**A table of point defects in crystals that contain germanium with their maximum shift of a host atom and maximum gap near the Fermi level**

For 9 point defects in crystals that contain germanium, the maximum shift of a host atom and maximum gap near the Fermi level were calculated with PBEsol, using the unnamed code, and are collected in the table that follows.

| crystal | crystal structure | defect | max. shift of a host atom (Å) | max. gap near the Fermi level (eV) |
|---|---|---|---|---|
| SiGe | P2_1/m | Ge interstitial, +2% biaxial strain in the (001) plane, cell of 65 atoms | 0.19 | 0.21 |
| GeSn3O8 | Cmmm | Sn vacancy (site 1 of 2), cell of 47 atoms | 0.18 | 0.99 |
| Si2Ge | Cm | Li interstitial, cell of 37 atoms | 0.09 | 0.40 |
| GeC3 | P-4m2 | Li interstitial, cell of 33 atoms | 0.08 | 1.20 |
| HfSi4GeN8 | Pm | Ge-on-Si antisite (site 2 of 4), cell of 42 atoms | 0.11 | 2.76 |
| Y2SiGeO7 | Cm | Ge-on-Si antisite, cell of 55 atoms | 0.35 | 4.36 |
| ZrSi4GeN8 | C2/m | Zr-on-Ge antisite, cell of 56 atoms | 0.14 | 1.13 |
| Si3Ge5Sn2 | C2 | Ge interstitial, cell of 31 atoms | 0.30 | 0.33 |
| Si3GeO8 | P1 | O vacancy (site 2 of 8), cell of 23 atoms | 0.42 | 4.12 |

- Of the crystals in the table, the Ge-on-Si antisite in Y2SiGeO7 has the largest maximum gap near the Fermi level, at 4.36 eV, and the Ge interstitial in SiGe the smallest, at 0.21 eV.
- For these crystals, knowing the maximum gap near the Fermi level tells us little about the maximum shift of a host atom.
- If we separate the 3 crystals that contain oxygen from the rest, we find a mean maximum gap near the Fermi level of 3.16 eV for them and of 1.00 eV for the others.